The table lists density and volume per atom for 13 crystals that contain hydrogen, calculated with PBE in VASP 6.6.1. The atomic mass column is taken from the formula and was not calculated.

```
crystal	mean atomic mass (u)	density (g/cm³)	volume per atom (Å³)
MoH5 (P-62m)	16.83	5.28	5.29
BeH2 (rutile)	3.68	1.08	5.64
CoH4 (P-1)	12.59	3.34	6.26
MgZrH4 (Cmmm)	19.93	3.95	8.37
LiHF2 (C2/m)	11.49	2.21	8.63
Zn2H3 (R-3m)	26.76	4.30	10.33
LiH5 (P6/mmm)	2.00	0.29	11.30
Mo3H (P-6m2)	72.21	8.93	13.43
NaH3 (C2/m)	6.50	0.72	15.01
HgH2 (P4/mmm)	67.54	7.46	15.03
SnH3 (ReO3 type)	30.43	3.25	15.56
Bi2H3 (Pm-3m)	84.20	8.80	15.89
In2SiH2 (P6/mmm)	51.95	4.96	17.40
```

Crystals with a higher mean atomic mass mostly have a higher density. The comparison between SnH3 and MoH5 breaks the pattern. The mean atomic mass is 30.43 u for SnH3 and 16.83 u for MoH5, but the density of SnH3, 3.25 g/cm³, is lower than the 5.28 g/cm³ found for MoH5. Volume per atom: 15.56 Å³ for SnH3, 5.29 Å³ for MoH5. This alone explains why SnH3 is the less dense crystal even with heavier atoms, since density is mean atomic mass over volume per atom.